**Density, volume per atom and formation energy of crystals that contain gallium**

This entry collects density, volume per atom and formation energy of 9 crystals that contain gallium. We calculated everything with MACE-MPA-0, using MACE.

| crystal | structure | density (g/cm³) | volume per atom (Å³) | formation energy (eV/atom) |
|---|---|---|---|---|
| Al4Ga3P7 | R3m | 3.04 | 20.8 | -0.543 |
| Al3Ga3AsP5 | Pmm2 | 3.39 | 21.2 | -0.511 |
| ScAlGa2O6 | P4/mmm | 4.23 | 12.1 | -1.699 |
| Ti4Al3Ga | Pmmm | 4.44 | 16.0 | -0.432 |
| ScGaO3 | R3m | 4.52 | 12.0 | -2.611 |
| Ga8Sb3As3P2 | P3m1 | 4.97 | 25.3 | -0.251 |
| AlGa5PN5 | P3m1 | 5.20 | 12.7 | -0.531 |
| Li2GaRh | F-43m | 5.71 | 13.6 | -0.491 |
| AlGaBi2 | R3m | 6.51 | 32.8 | 0.037 |

There is a general tendency for a higher formation energy to come with a larger volume per atom. Ti4Al3Ga and Al3Ga3AsP5 don't fit this. The formation energy of Ti4Al3Ga is higher (-0.432 eV/atom vs. -0.511 eV/atom), but its volume per atom of 16.0 Å³ is smaller than the 21.2 Å³ of Al3Ga3AsP5. The volume per atom of AlGaBi2 is largest in the table at 32.8 Å³, while that of ScGaO3 is smallest at 12.0 Å³.